## Distance to the site's neighbours and change in volume per atom for a set of point defects in crystals that contain strontium

The following table gives calculated values for 8 point defects in crystals that contain strontium: the distance to the site's neighbours and change in volume per atom, obtained with PBEsol in the unnamed code.

| crystal | crystal structure | defect | mean distance to neighbours (Å) | change in volume (%) |
|---|---|---|---|---|
| SrCuP | P6_3/mmc | Ge-doped, cell of 24 atoms | 2.407 | 1.595 |
| SrTa2O6 | P4/mmm | Hf-doped, cell of 36 atoms | 2.062 | 1.335 |
| Sr2HfRuO6 | I4/m | Pb-doped, cell of 30 atoms | 2.844 | 0.295 |
| Sr3BPO3 | P6_3/mmc | 12.5% S | 3.295 | 0.006 |
| SrN6 | Fddd | O-doped, cell of 42 atoms | 1.304 | -0.369 |
| SrCaZr2Al8 | R3m | Ti-doped, cell of 48 atoms | 3.163 | -0.487 |
| SrHfO3 | I4/mcm | 12.5% Ta | 2.015 | -0.588 |
| SrWO4 | I4_1/a | 10% Lu | 2.363 | -2.350 |

No clear connection between the change in volume per atom and the distance to the site's neighbours can be read from this table. No crystal in the table has a change in volume per atom above that of Ge-doped SrCuP, which is 1.595 %, and none has one below that of SrWO4 with 10% Lu, which is -2.350 %.